# Calculated outward shift of the neighbours, maximum shift of a host atom and defect formation energy of point defects in crystals that contain aluminium

This table summarizes outward shift of the neighbours, maximum shift of a host atom and defect formation energy of 6 point defects in crystals that contain aluminium, as computed at the PBEsol level with ABINIT.

| crystal | crystal structure | defect | mean outward shift of neighbours (Å) | max. shift of a host atom (Å) | defect formation energy (eV) |
|---|---|---|---|---|---|
| YAl2 | cubic Laves | Y-on-Al antisite, cell of 24 atoms | 0.098 | 0.1 | 3.50 |
| Al2PN | R3m | N vacancy, cell of 27 atoms | 0.045 | 0.6 | 3.53 |
| TiAlIrRu | P4mm | Ru-on-Ir antisite, cell of 32 atoms | −0.008 | 0.0 | 0.02 |
| AlAgTe2 | R-3m | Te-on-Ag antisite, cell of 28 atoms | 0.089 | 0.1 | 0.62 |
| LiAl | I4_1/amd | Al-on-Li antisite, −0.75% biaxial strain in the (001) plane, cell of 32 atoms | 0.014 | 0.0 | 0.70 |
| AlB2P3 | P3m1 | B-on-P antisite (next to 4 B), cell of 24 atoms | −0.147 | 0.2 | 2.69 |

Across the set, defect formation energy spans 0.02 eV (the Ru-on-Ir antisite in TiAlIrRu) to 3.53 eV (the N vacancy in Al2PN). The data show a tendency for defect formation energy to be higher where maximum shift of a host atom is larger. An exception is the Te-on-Ag antisite in AlAgTe2, whose maximum shift of a host atom of 0.1 Å exceeds that of the Al-on-Li antisite in LiAl (0.0 Å), yet whose defect formation energy (0.62 eV) is lower than that of the Al-on-Li antisite in LiAl (0.70 eV). All defects are neutral, and their energies refer to atoms exchanged with the pure elements.